Calculated values of effective electron mass, minimum direct gap and effective hole mass are given for 12 crystals that contain aluminium. All calculations were carried out in SIESTA 5.4.2 at the PBEsol level. Prior to these calculations, all structures were relaxed with PBE.

```
crystal	structure	electron mass (mₑ)	minimum direct gap (eV)	hole mass (mₑ)
LaScAl2O6	P-3m1	0.40	3.7	1.647
Al2Cu2TeSe3	C2	0.11	0.9	0.303
Al2Ga4As3P3	Cm	0.09	1.0	0.223
ScAl2BiO6	R3	0.81	2.8	1.702
YAl3Ga2N6	P3m1	0.23	2.2	0.978
Al3Ga3In2N8	Pm	0.17	1.0	0.560
Al3GaO6	Cm	0.35	3.6	4.164
LaAl2BiO6	R32	0.32	2.6	1.841
La2ScAlO6	P4/mmm	0.59	2.9	0.760
YAl3N4	C2/m	0.46	2.1	0.520
SrAl4PbTe8	P422	0.27	1.7	0.582
Al3AsP2	Pmm2	0.30	1.3	0.408
```

A tendency is seen for the minimum direct gap to be larger where the effective hole mass is larger. Against this tendency, the minimum direct gap of LaAl2BiO6 (2.6 eV) is smaller than that of LaScAl2O6 (3.7 eV), even though the effective hole mass of LaAl2BiO6 (1.841 mₑ) is larger than that of LaScAl2O6 (1.647 mₑ). Of all entries, Al3GaO6 has the largest effective hole mass, at 4.164 mₑ, and Al2Ga4As3P3 the smallest, at 0.223 mₑ. The 5 crystals that contain oxygen have a mean effective hole mass of 2.023 mₑ, the remaining ones a mean of 0.511 mₑ.